For 7 crystals that contain platinum, the effective electron mass and effective hole mass listed here were obtained from calculations with r2SCAN, carried out in VASP. Before these calculations, the structures were relaxed with a different method, PBE+D3(BJ). The values of mean atomic mass are taken from the formula of each crystal and were not calculated.

| crystal | mean atomic mass (u) | electron mass (mₑ) | hole mass (mₑ) |
|---|---|---|---|
| HfPtSe3S (Cm) | 107.1 | 0.47 | 0.542 |
| PtSnSe2S2 (Pm) | 89.3 | 0.71 | 0.333 |
| PtSnSe2S2 (P2/m) | 89.3 | 0.66 | 0.335 |
| HfPtS4 (P2/m) | 83.6 | 0.43 | 0.585 |
| PtSnS4 (P2/m) | 73.7 | 0.46 | 0.510 |
| PtSn2S6 (P-3m1) | 69.4 | 0.42 | 1.617 |
| ZrPtS4 (P2/m) | 69.1 | 0.45 | 0.538 |

The effective electron mass ranges from 0.42 mₑ for PtSn2S6 to 0.71 mₑ for PtSnSe2S2 (Pm). Crystals with a larger effective hole mass tend, on the whole, to have a smaller effective electron mass. The tendency does not hold for HfPtSe3S and PtSnS4. With an effective hole mass of 0.542 mₑ, HfPtSe3S lies above PtSnS4 at 0.510 mₑ, yet the effective electron mass of HfPtSe3S is larger, with 0.47 mₑ against 0.46 mₑ.